Table of densities of states near the Fermi level: crystals that contain vanadium

For 7 crystals that contain vanadium, GPAW calculations at the LDA+U level give the densities of states near the Fermi level shown below. The structures used here were relaxed with PBE in advance. Mean atomic mass comes from the formula, not from the calculations.

```
crystal   structure  DOS within 0.2 eV of the Fermi level (states/eV per atom)  mean atomic mass (u)
TiVO4          Cmmm                                                      0.391                    27
VWO4           Cmmm                                                      0.229                    50
Sr2LuVO6     P4/mmm                                                      0.167                    50
Sr2ScVO6     P4/mmm                                                      0.095                    37
Sr2VAlO6     P4/mmm                                                      0.086                    35
Sr2VInO6     P4/mmm                                                      0.079                    44
Sr2VGaO6     P4/mmm                                                      0.077                    39
```

The highest density of states near the Fermi level belongs to TiVO4 (0.391 states/eV per atom), the lowest to Sr2VGaO6 (0.077 states/eV per atom). The density of states near the Fermi level does not follow the mean atomic mass in any clear way.